Calculated distance to the site's neighbours and change in volume per atom across point defects in crystals that contain nitrogen

We calculated the distance to the site's neighbours and change in volume per atom of 14 point defects in crystals that contain nitrogen. The method was MACE-MPA-0, and the program was MACE. The results fill the table below.

| crystal | crystal structure | defect | mean distance to neighbours (Å) | change in volume (%) |
|---|---|---|---|---|
| SiGe5N8 | R-3m | B-doped, cell of 28 atoms | 1.7450 | -4.2 |
| Zr2Hf5N7 | Immm | 20% Ta | 2.2717 | -0.9 |
| ZrHfTi2N4 | P2/m | Na-doped, cell of 32 atoms | 2.2951 | -0.5 |
| Zr2HfN3 | C2/m | 5.56% O | 2.3835 | 0.3 |
| Al3InN4 | P3m1 | Zn-doped, cell of 32 atoms | 2.0411 | 1.0 |
| W2Mo3N5 | P-6m2 | 12.5% Hf | 2.2260 | 1.2 |
| TiNb3N4 | Imm2 | 25% C | 2.2224 | 1.7 |
| TaWN2 | Pmm2 | 25% Hf, +1% biaxial strain in the (010) plane | 2.2181 | 1.9 |
| ZrHfN2 | P4/mmm | 25% Pb, +1% biaxial strain in the (001) plane | 2.3628 | 2.1 |
| Y6ScAlN8 | C2/m | 12.5% C | 2.4088 | 2.7 |
| Zr4Ta3VC4N4 | P3m1 | Bi-doped, cell of 32 atoms | 2.4659 | 2.9 |
| YIn3N4 | Pm-3m | 25% C | 2.4146 | 3.9 |
| WMoN2 | P-6m2 | 16.7% Sn | 2.6386 | 4.2 |
| WN2 | Fd-3m | Ge-doped, cell of 24 atoms | 2.3395 | 4.4 |

The change in volume per atom ranges from -4.2 % for B-doped SiGe5N8 up to 4.4 % for Ge-doped WN2. Crystals with a larger change in volume per atom mostly have a larger distance to the site's neighbours as well. The rule is not strict, though. TaWN2 with 25% Hf and Na-doped ZrHfTi2N4 go against the trend. The change in volume per atom is 1.9 % for TaWN2 with 25% Hf and -0.5 % for Na-doped ZrHfTi2N4. But the distance to the site's neighbours is 2.2181 Å for TaWN2 with 25% Hf and 2.2951 Å for Na-doped ZrHfTi2N4, so it is smaller for TaWN2 with 25% Hf. Zn-doped Al3InN4 and Zr2Hf5N7 with 20% Ta also go against the trend. Zn-doped Al3InN4 has the larger change in volume per atom, 1.0 % against -0.9 %. Yet its distance to the site's neighbours is smaller, at 2.0411 Å against 2.2717 Å.